# Ionisation energy, electron affinity and band gap for a set of single layers

The table lists the ionisation energy, electron affinity and band gap of 15 single layers. All values were calculated with SCAN in VASP 6.6.1. The crystal structures had been relaxed beforehand with PBEsol.

| crystal | ionisation energy (eV) | electron affinity (eV) | band gap (eV) |
|---|---|---|---|
| ZrPtSn2S8 | 6.77 | 5.36 | 1.4 |
| W2MoO6 | 6.74 | 5.45 | 1.3 |
| GeSnSe3S | 6.13 | 5.66 | 0.5 |
| BN | 6.06 | 0.83 | 5.2 |
| WMoS4 | 6.02 | 4.10 | 1.9 |
| SnI2 | 5.99 | 3.70 | 2.3 |
| SiGe10P12C | 5.93 | 4.39 | 1.5 |
| SiGe5P6 | 5.89 | 3.85 | 2.0 |
| GaIn5Te4Se2 | 5.69 | 3.78 | 1.9 |
| WMoSe4 | 5.38 | 3.71 | 1.7 |
| WMoTe4 | 4.87 | 3.59 | 1.3 |
| W2MoTe6 | 4.84 | 3.57 | 1.3 |
| GeSn3C4 | 4.77 | 3.30 | 1.5 |
| GeS | 4.64 | 3.17 | 1.5 |
| GeSe | 4.32 | 3.33 | 1.0 |

Crystals with a larger electron affinity mostly have a higher ionisation energy as well. The tendency does not hold for WMoSe4 and BN. Although the electron affinity of WMoSe4 is larger (3.71 eV against 0.83 eV), its ionisation energy is lower (5.38 eV against 6.06 eV).